## Results for crystals with the zinc-blende structure: Young's modulus, volume per atom and elastic constant C44

The table lists Young's modulus, volume per atom and elastic constant C44 for 16 crystals with the zinc-blende structure, calculated with SevenNet-l3i5 in SevenNet 0.13.0.

| crystal | Young's modulus (GPa) | volume per atom (Å³) | C44 (GPa) |
|---|---|---|---|
| GeSn | 42.62 | 28.922 | 16.6 |
| CdTe | 31.39 | 36.364 | 16.6 |
| AlSb | 43.71 | 30.331 | 20.2 |
| GaSb | 41.39 | 29.317 | 20.8 |
| CdS | 41.94 | 26.204 | 22.0 |
| ZnSe | 55.82 | 23.640 | 30.1 |
| ZnS | 78.26 | 20.238 | 42.0 |
| InP | 94.54 | 26.395 | 42.4 |
| SiGe | 102.38 | 21.870 | 45.5 |
| TiC | 122.46 | 13.243 | 52.9 |
| HfC | 113.93 | 16.029 | 54.8 |
| ZnO | 106.99 | 12.387 | 63.4 |
| InN | 123.60 | 16.185 | 68.4 |
| GaN | 229.06 | 11.762 | 132.5 |
| AlN | 285.23 | 10.658 | 170.8 |
| SiC | 309.09 | 10.504 | 176.0 |

Among these crystals, CdTe has the largest volume per atom, 36.364 Å³, and SiC has the smallest, 10.504 Å³. On the whole, elastic constant C44 and volume per atom move in opposite directions here: where the elastic constant C44 is higher, the volume per atom is mostly smaller. The comparison of InP with ZnSe runs against the tendency: the elastic constant C44 of InP is higher (42.4 GPa against 30.1 GPa), whereas its volume per atom is larger (26.395 Å³ against 23.640 Å³). The 3 crystals that contain nitrogen have a mean volume per atom of 12.868 Å³, compared with 22.726 Å³ for the others. A steady increase in volume per atom appears in the series ZnO 12.387 Å³, ZnS 20.238 Å³, ZnSe 23.640 Å³, in which only one element changes, each time to the next member of its group.